Calculated layer spacing and energy above the bulk of sheets that contain indium

The table lists the layer spacing and energy above the bulk of 13 sheets that contain indium, calculated with SevenNet-0+D3(BJ) in SevenNet.

| crystal | form | layer spacing (Å) | energy above the bulk (J/m²) |
|---|---|---|---|
| InBi2SbTe4S2 | 2 layers | 9.7736 | 0.41 |
| NbInP2Br2 | 2 layers | 6.0857 | 0.30 |
| In6Se5S | 2 layers | 8.4475 | 0.29 |
| InSb3Te5Se | 2 layers | 9.8634 | 0.42 |
| GaInS2 | 2 layers | 7.9511 | 0.29 |
| In2SeS | 4 layers | 8.3464 | 0.29 |
| InBiTe3 | 2 layers | 9.9324 | 0.46 |
| Ga3InSe4 | 2 layers | 8.2058 | 0.30 |
| GaInSeS | 2 layers | 8.0302 | 0.31 |
| GaInTe2 | 3 layers | 8.5164 | 0.32 |
| In2Cd2O5 | 2 layers | 12.4582 | 0.39 |
| GaInSe2 | 4 layers | 8.2928 | 0.30 |
| GaIn3Se2S2 | 2 layers | 8.2611 | 0.29 |

A higher energy above the bulk is, for the most part, accompanied by a larger layer spacing. GaInSeS and In6Se5S go against this tendency: GaInSeS has the higher energy above the bulk of the two (0.31 J/m² against 0.29 J/m²), yet its layer spacing, 8.0302 Å, is smaller than that of In6Se5S, 8.4475 Å. With 12.4582 Å, In2Cd2O5 has the largest layer spacing of all, while the layer spacing of NbInP2Br2, 6.0857 Å, is the smallest in the table.